### Elemental crystals: volume per atom and density

We calculated the volume per atom and density of 14 elemental crystals. The method was PBE+D3(BJ), and the program was the unnamed code.

| crystal | volume per atom (Å³) | density (g/cm³) |
|---|---|---|
| Cl (Cmce) | 27.12 | 2.2 |
| Sr (P6_3/mmc) | 52.27 | 2.8 |
| Al (P-1) | 15.91 | 2.8 |
| Al (I4mm) | 15.79 | 2.8 |
| C (diamond) | 5.62 | 3.5 |
| As (Cmce) | 21.74 | 5.7 |
| Ge (Fmmm) | 19.06 | 6.3 |
| Ga (I4/mmm) | 17.95 | 6.5 |
| Te (hcp) | 29.55 | 7.2 |
| In (P6_3/mmc) | 26.08 | 7.3 |
| Tl (hcp) | 29.61 | 11.5 |
| W (Pm-3n) | 16.01 | 19.1 |
| Re (hcp) | 14.66 | 21.1 |
| Re (P6_3/mmc) | 14.65 | 21.1 |

The data give no sign of a systematic connection between density and volume per atom. The density of a crystal follows from two quantities. These are the mean atomic mass and the volume per atom. Their ratio, in u per Å³, is converted to g/cm³ by a factor of 1.6605. Of all crystals listed, Sr has the largest volume per atom (52.27 Å³). C has the smallest volume per atom (5.62 Å³).